The table lists longitudinal speed of sound and elastic constant C11 for 13 crystals that contain zirconium, calculated with PBEsol in GPAW.

| crystal | structure | longitudinal speed of sound (km/s) | C11 (GPa) |
|---|---|---|---|
| ZrNb3N4 | P-6m2 | 8.43 | 596 |
| ZrTiO4 | R-3m | 8.36 | 391 |
| Zr3HfN4 | P4/mmm | 7.43 | 488 |
| CaZrSeO2 | P4/mmm | 6.50 | 316 |
| ZrSe | NiAs type | 5.72 | 186 |
| ZrNbC2 | P4/mmm | 8.62 | 528 |
| ZrHfZn | I4mm | 4.29 | 165 |
| Zr3VC4 | Pm-3m | 8.53 | 517 |
| ZrSiSe | P4/nmm | 6.11 | 236 |
| Mg4ZrSnO8 | F-43m | 7.20 | 202 |
| ZrSnS4 | I-4 | 2.40 | 16 |
| Zr3TaC4 | Pm-3m | 7.79 | 562 |
| ZrHfN2 | P4/mmm | 6.87 | 495 |

There is a tendency for the longitudinal speed of sound to be higher in crystals whose elastic constant C11 is higher. The tendency does not hold for ZrNb3N4 and ZrNbC2. The elastic constant C11 of ZrNb3N4 is higher, at 596 GPa against 528 GPa, but its longitudinal speed of sound is lower: 8.43 km/s against 8.62 km/s. The same happens for CaZrSeO2 and Mg4ZrSnO8. Although CaZrSeO2 has the higher elastic constant C11 of the two (316 GPa for CaZrSeO2, 202 GPa for Mg4ZrSnO8), its longitudinal speed of sound is lower, with 6.50 km/s against 7.20 km/s for Mg4ZrSnO8. Of the crystals in the table, 3 contain carbon. Their mean longitudinal speed of sound is 8.31 km/s, and that of the others is 6.33 km/s. The longitudinal speed of sound ranges from 2.40 km/s for ZrSnS4 up to 8.62 km/s for ZrNbC2.